### Elastic constant C44 and elastic constant C13 of crystals that contain aluminium, calculated values

For 12 crystals that contain aluminium, we calculated the elastic constant C44 and elastic constant C13 with PET-OMAD-S, using UPET 0.3.1. The results are given below.

| crystal | C44 (GPa) | C13 (GPa) |
|---|---|---|
| AlAuTe2 (R-3m) | 33 | 70 |
| LiZn2Al2 (P4/nmm) | 25 | 39 |
| Al2Cu5Rh (R-3m) | 34 | 83 |
| AlGa5Bi6 (P3m1) | 15 | 21 |
| AlIn2SbAs2 (P3m1) | 22 | 31 |
| AlWN2 (P3m1) | 74 | 140 |
| AlAgTe2 (I-42d) | 22 | 41 |
| Al7Sn (P4/mmm) | 27 | 62 |
| ScAlGaN3 (P3m1) | 121 | 92 |
| Al6BiSb5 (P-4m2) | 37 | 36 |
| Al2Ga4PN5 (P3m1) | 76 | 90 |
| Al4CuIr (P4/mmm) | 51 | 90 |

The elastic constant C44 spans from 15 GPa for AlGa5Bi6 to 121 GPa for ScAlGaN3. Where the elastic constant C13 is higher, the elastic constant C44 is usually higher too.

Compared with Al6BiSb5, Al7Sn has a higher elastic constant C13 (62 GPa against 36 GPa) but a lower elastic constant C44 (27 GPa against 37 GPa), contrary to the trend. Averaged over the 3 crystals that contain nitrogen, the elastic constant C44 is 90 GPa, against 30 GPa for the other crystals.